Each row of the table is one of 9 point defects in crystals that contain phosphorus, and the columns give the change in volume per atom and distance to the site's neighbours. These values were obtained by calculation with PBEsol in VASP 6.6.1.

```
crystal,crystal structure,defect,change in volume (%),mean distance to neighbours (Å)
Al2AsP,R3m,"N-doped, cell of 28 atoms",-4.6,1.995
Ga3As2P,Pmm2,"Si-doped, cell of 24 atoms",-0.6,2.377
ZrCuSiP,P4/nmm,"Co-doped, cell of 32 atoms",-0.7,2.420
Al2InAsP2,P3m1,"S-doped, cell of 24 atoms",-0.4,2.460
Al4As3P,Amm2,"Ge-doped, cell of 32 atoms",1.0,2.466
Al3SbAsP,P3m1,"Ge-doped, +2.4% biaxial strain in the (0001) plane, cell of 24 atoms",-0.3,2.479
Ga2In2As3P,R3m,8.33% Ge,0.0,2.534
Al5SbAs2P2,R3m,"Sn-doped, cell of 30 atoms",1.8,2.647
Al6As5P,P3m1,"Pb-doped, cell of 36 atoms",2.2,2.750
```

There is a tendency here, though not a strict law. A larger distance to the site's neighbours generally goes with a larger change in volume per atom. Not every pair follows this rule. Co-doped ZrCuSiP has a larger distance to the site's neighbours than Si-doped Ga3As2P (2.420 Å against 2.377 Å), yet its change in volume per atom is smaller: -0.7 % against -0.6 %. Scanning the change in volume per atom column, you will find the largest value for Pb-doped Al6As5P, at 2.2 %, and the smallest for N-doped Al2AsP, at -4.6 %.